# Table: elastic constants C11 for crystals of space group P4/mmm

For 11 crystals of space group P4/mmm the table gives elastic constants C11. The numbers were calculated with PET-OMat-S, run in UPET. The mean atomic mass is listed for reference. It was not computed. It is fixed by the formula.

| crystal | C11 (GPa) | mean atomic mass (u) |
|---|---|---|
| VAg3 | 94.80 | 94 |
| FeCo6Sb | 180.89 | 66 |
| Ni2IrRuSi8 | 188.85 | 53 |
| Mn2CoNi | 225.91 | 57 |
| Nb5WSi4 | 227.49 | 76 |
| NiCu2Pt | 228.29 | 95 |
| TiTaW2 | 255.30 | 149 |
| CaCuO2 | 284.02 | 34 |
| RuMo | 433.37 | 99 |
| TiAlN2 | 479.90 | 26 |
| ReW3 | 489.11 | 184 |

Which crystal has the highest elastic constant C11? It is ReW3, at 489.11 GPa. The lowest belongs to VAg3, at 94.80 GPa. In this table, knowing the elastic constant C11 of a crystal tells you little about its mean atomic mass. The two are not clearly linked. TiAlN2 and ReW3 have nearly equal elastic constant C11, 479.90 GPa and 489.11 GPa. Yet for TiAlN2 the mean atomic mass is 26 u, and for ReW3 it is 184 u.